### Crystals of space group P1 that contain oxygen: lattice parameter b and static permittivity

The values in the table are computed ones: the lattice parameter b and static permittivity of 7 crystals of space group P1 that contain oxygen, from PBEsol runs in the unnamed code.

| crystal | b (Å) | static relative permittivity |
|---|---|---|
| TaV3O10 | 5.358 | 37.80 |
| Ag2H6SeSO10 | 5.578 | 7.56 |
| TiGe3N4O2 | 5.610 | 8.49 |
| KNaLi6Pb2O8 | 5.979 | 12.53 |
| Si3GeO8 | 7.088 | 3.71 |
| SiO2 | 7.099 | 3.48 |
| SiGeO4 | 7.177 | 4.00 |

There is a tendency in the table: a higher static permittivity mostly comes with a smaller lattice parameter b. The tendency does not hold for KNaLi6Pb2O8 and Ag2H6SeSO10. The static permittivity of KNaLi6Pb2O8 is higher, 12.53 compared with 7.56, but its lattice parameter b, 5.979 Å, is larger than that of Ag2H6SeSO10, 5.578 Å.